Crystals of space group P-3c1: mean nearest-neighbour distance, density and lattice parameter c

Calculations with PET-MAD-S 1.6 in UPET 0.3.1 gave the mean nearest-neighbour distance, density and lattice parameter c of 6 crystals of space group P-3c1, which are collected in the table.

| crystal | mean nearest-neighbour distance (Å) | density (g/cm³) | c (Å) |
|---|---|---|---|
| Mg4Sb2O9 | 1.994 | 4.97 | 13.9741 |
| Ta2Zn4O9 | 1.946 | 7.80 | 14.1113 |
| Mg4Bi2O9 | 2.058 | 6.36 | 14.2355 |
| Mg4As2O9 | 1.877 | 4.43 | 13.5263 |
| Mg4V2O9 | 1.878 | 3.82 | 13.6049 |
| Mg4Ta2O9 | 1.965 | 6.22 | 14.0004 |

The data show that a higher density is usually found alongside a larger lattice parameter c. Mg4Bi2O9 and Ta2Zn4O9 do not follow the tendency. The lattice parameter c is 14.2355 Å for Mg4Bi2O9 and 14.1113 Å for Ta2Zn4O9, so larger for Mg4Bi2O9, while the density of Mg4Bi2O9 (6.36 g/cm³) is lower than that of Ta2Zn4O9 (7.80 g/cm³). The highest density in the table is that of Ta2Zn4O9, at 7.80 g/cm³, and the lowest is that of Mg4V2O9, at 3.82 g/cm³. Along Mg4As2O9 4.43 g/cm³, Mg4Sb2O9 4.97 g/cm³, Mg4Bi2O9 6.36 g/cm³, where a single element moves down its group, the density increases from each member to the next.